For 11 point defects in crystals that contain nitrogen, distance to the site's neighbours and change in volume per atom were calculated with SevenNet at the SevenNet-0 level, and the results are collected below.

```
crystal     crystal structure                      defect  mean distance to neighbours (Å)  change in volume (%)
Hf2Ti3N5                 R-3m                     6.67% C                           2.1857                  0.43
ZrHf2NbN4                Cmmm  Cl-doped, cell of 32 atoms                           2.4946                  2.55
ScAl3N4                  Pmm2                    16.7% Si                           1.8060                 −0.85
AlGa2PN2                 P3m1   C-doped, cell of 36 atoms                           1.9735                  0.09
Si5GeN8                  R-3m  Sb-doped, cell of 28 atoms                           2.0891                  4.81
Al2GaN3                    Cm  Ge-doped, cell of 36 atoms                           1.9055                  0.43
GaAlN2                   P3m1  Pb-doped, cell of 36 atoms                           2.1936                  3.00
HfTi4N5                  C2/m   O-doped, cell of 30 atoms                           2.2097                  0.06
Zr3CN2                  P-6m2  Cl-doped, cell of 36 atoms                           2.5168                  1.83
TiSi2Ge3N8                 Pm   S-doped, cell of 42 atoms                           2.2081                  2.40
Si2N2O                 Cmc2_1  Bi-doped, cell of 30 atoms                           2.1446                  4.75
```

Ranked by distance to the site's neighbours, Cl-doped Zr3CN2 stands at the top with 2.5168 Å and ScAl3N4 with 16.7% Si at the bottom with 1.8060 Å. No clear connection between distance to the site's neighbours and change in volume per atom appears in these results.

The distance to the site's neighbours of O-doped HfTi4N5 (2.2097 Å) is close to that of S-doped TiSi2Ge3N8 (2.2081 Å), but the change in volume per atom is not: 0.06 % compared with 2.40 %. On average, the distance to the site's neighbours comes to 1.9697 Å for the 4 crystals that contain aluminium, against 2.2641 Å for the rest.